Calculated minimum direct gaps for crystals of space group P3m1

This table gives 19 crystals of space group P3m1 with their minimum direct gaps, calculated in VASP with LAK. Geometries come from an earlier relaxation with rev-vdW-DF2. Mean atomic mass is not a calculated result. It follows from the formula.

| crystal | minimum direct gap (eV) | mean atomic mass (u) |
|---|---|---|
| GeIBr | 2.51 | 93.1 |
| ZrHfSn2Se4S4 | 1.38 | 79.3 |
| GaGe2SbS5 | 0.81 | 55.2 |
| SiPbP2 | 1.42 | 74.3 |
| YInGe2Te5 | 0.81 | 109.7 |
| ZrGeSn2Se4S4 | 0.73 | 70.4 |
| InGe2BiTe5 | 0.75 | 123.0 |
| ZrSnSe2S2 | 1.42 | 72.0 |
| WMo3Te2Se6 | 1.06 | 100.1 |
| TiSn2Se3S3 | 0.52 | 68.7 |
| B2SeC | 3.96 | 28.2 |
| InBiS2 | 1.93 | 97.0 |
| HfSnSe2S2 | 1.42 | 86.5 |
| TiSnSe2S2 | 0.39 | 64.8 |
| ScGe2SbTe5 | 0.22 | 105.6 |
| PtSnSe2S2 | 1.45 | 89.3 |
| W2Te2SeS | 0.26 | 122.3 |
| PtSO | 1.58 | 81.0 |
| W3MoTe3Se5 | 0.55 | 118.8 |

- Sorting by mean atomic mass gives no clear trend in minimum direct gap.
- Minimum direct gap averages 0.61 eV over the 6 crystals that contain tellurium and 1.50 eV over the remaining ones.
- B2SeC has the largest minimum direct gap at 3.96 eV. ScGe2SbTe5 has the smallest minimum direct gap at 0.22 eV.